## Crystals of three elements: Fermi velocity and density of states near the Fermi level

Here are Fermi velocity and density of states near the Fermi level for 10 crystals of three elements. The calculations used PBEsol and were carried out in FLEUR. The mean atomic mass is not a result of the calculations. It follows from the formula.

```
crystal           mean Fermi velocity (×10⁵ m/s)  DOS within 0.2 eV of the Fermi level (states/eV per atom)  mean atomic mass (u)
Zn2PF (R-3m)                                 5.4                                                       0.18                  45.2
NbCrN2 (P4/mmm)                              6.0                                                       0.45                  43.2
CuPdSb2 (P-3m1)                              7.7                                                       0.40                 103.4
Ag2AuSn (F-43m)                             10.1                                                       0.24                 132.9
TlAuAs2 (P4/mmm)                             8.1                                                       0.40                 137.8
FeCo2Pd (Pmmm)                               2.9                                                       0.95                  70.0
Ag2HgSi (F-43m)                              7.5                                                       0.47                 111.1
V2WMo (Heusler)                              6.4                                                       0.68                  95.4
NiPtIr2 (P3m1)                               3.2                                                       1.46                 159.6
Co2NiRu (P4/mmm)                             2.7                                                       1.42                  69.4
```

Crystals with a higher Fermi velocity mostly have a lower density of states near the Fermi level. Compare Ag2HgSi with Zn2PF. The Fermi velocity of Ag2HgSi, 7.5 ×10⁵ m/s, is higher than the 5.4 ×10⁵ m/s of Zn2PF. The density of states near the Fermi level of Ag2HgSi, 0.47 states/eV per atom, is higher than the 0.18 states/eV per atom of Zn2PF. This goes against the tendency. The density of states near the Fermi level ranges from 0.18 states/eV per atom for Zn2PF to 1.46 states/eV per atom for NiPtIr2.